Listed below are 14 crystals that contain yttrium together with their net spin moment per atom and volume per atom. The values come from PBE+U calculations performed in VASP. The mean atomic mass requires no calculation beyond the chemical formula of each crystal.

| crystal | net moment per atom (μB) | volume per atom (Å³) | mean atomic mass (u) |
|---|---|---|---|
| Ca2YMn3O8 (P4/mmm) | 0.857 | 12.45 | 33 |
| YCr3Fe4O12 (C2/m) | 0.150 | 10.65 | 33 |
| YV3CuO8 (P3m1) | 0.231 | 11.84 | 33 |
| EuYSi4N7 (P6_3mc) | 0.538 | 12.04 | 35 |
| YFeGe2O7 (C2/m) | 0.000 | 12.83 | 37 |
| YCrFeO4 (C2) | 0.000 | 13.02 | 37 |
| Y2CrCoO6 (P2_1/c) | 0.300 | 10.96 | 38 |
| Y4Mn3ZnO12 (P-1) | 0.550 | 11.53 | 39 |
| CsYV2O7 (Pmc2_1) | 0.000 | 13.94 | 40 |
| BaYMn2O6 (C2/m) | 0.700 | 12.07 | 43 |
| LaYNi2O6 (Pmc2_1) | 0.200 | 11.44 | 44 |
| La2Y2Ni3O10 (I4/mmm) | 0.235 | 11.85 | 47 |
| YTlNi6O8 (Pm-3) | 0.594 | 11.44 | 48 |
| ErYCu2 (Heusler) | 0.755 | 20.80 | 96 |

The volumes per atom range from 10.65 Å³ for YCr3Fe4O12 to 20.80 Å³ for ErYCu2. No clear relation between the volume per atom and the mean atomic mass is apparent in this table.